### Computed maximum atomic spin moment and gap between filled and empty levels for point defects in crystals that contain sulfur

This table lists the maximum atomic spin moment and gap between filled and empty levels of 7 point defects in crystals that contain sulfur, calculated with HSE06@PBE in GPAW 26.7.0. The structures used here come from an earlier relaxation with PBE.

| crystal | crystal structure | defect | max. spin moment of an atom (μB) | gap between filled and empty levels (eV) |
|---|---|---|---|---|
| InTlP2S7 | C2 | 25% Ge | 0.25 | 1.430 |
| AlInHgSe2S2 | C2 | In vacancy, cell of 34 atoms | 0.24 | 1.355 |
| Sr2SnS4 | Ama2 | Sr vacancy (6-fold site), cell of 27 atoms | 0.25 | 1.008 |
| Al4Te2SeS | Pm | 6.25% Sn, +0.5% biaxial strain in the (100) plane | 0.15 | 0.659 |
| SnPS3 | – | Ga-doped, sheet, cell of 30 atoms | 0.22 | 0.601 |
| MoSeS | – | 8.33% P, sheet | 0.15 | 0.406 |
| Ga2SeS | – | Ga vacancy (next to 1 Ga, 2 S and 1 Se), sheet, cell of 35 atoms | 0.17 | 0.349 |

There is a general tendency here: the maximum atomic spin moment is mostly larger where the gap between filled and empty levels is larger. Al4Te2SeS with 6.25% Sn doesn't follow this tendency: its gap between filled and empty levels is larger than that of the Ga vacancy in Ga2SeS (0.659 eV against 0.349 eV), yet its maximum atomic spin moment is smaller (0.15 μB against 0.17 μB). InTlP2S7 with 25% Ge comes out on top for gap between filled and empty levels with 1.430 eV, while the Ga vacancy in Ga2SeS sits at the bottom with 0.349 eV.